Crystals of four elements: density, maximum zone-centre phonon frequency without LO shift and Young's modulus

The density, maximum zone-centre phonon frequency without LO shift and Young's modulus given here for 8 crystals of four elements are results of PBE calculations carried out with the unnamed code.

```
crystal,structure,density (g/cm³),"max. phonon at Γ, no LO shift (cm⁻¹)",Young's modulus (GPa)
Mg3ZnHg2S6,P3m1,4.25,384,50.1
AlGaAg2S4,I-4,4.18,410,57.1
Mg4SiSn3P8,P3m1,3.07,499,57.3
Ca4NbPS8,C2/m,2.82,387,67.7
AlGaBAs3,P3m1,4.52,613,119.8
ZnAlTlO4,R3m,7.02,631,135.3
KLaTi2O6,Fm-3m,5.06,805,262.3
YScAlN3,P3m1,4.86,647,275.7
```

A Young's modulus of 275.7 GPa is calculated for YScAlN3, the highest value in the table. The lowest, 50.1 GPa, belongs to Mg3ZnHg2S6. A tendency is seen for the Young's modulus to be higher in crystals whose maximum zone-centre phonon frequency without LO shift is higher. AlGaAg2S4 does not follow this tendency. Compared with Ca4NbPS8, it has the higher maximum zone-centre phonon frequency without LO shift (410 cm⁻¹ against 387 cm⁻¹), but the lower Young's modulus (57.1 GPa against 67.7 GPa).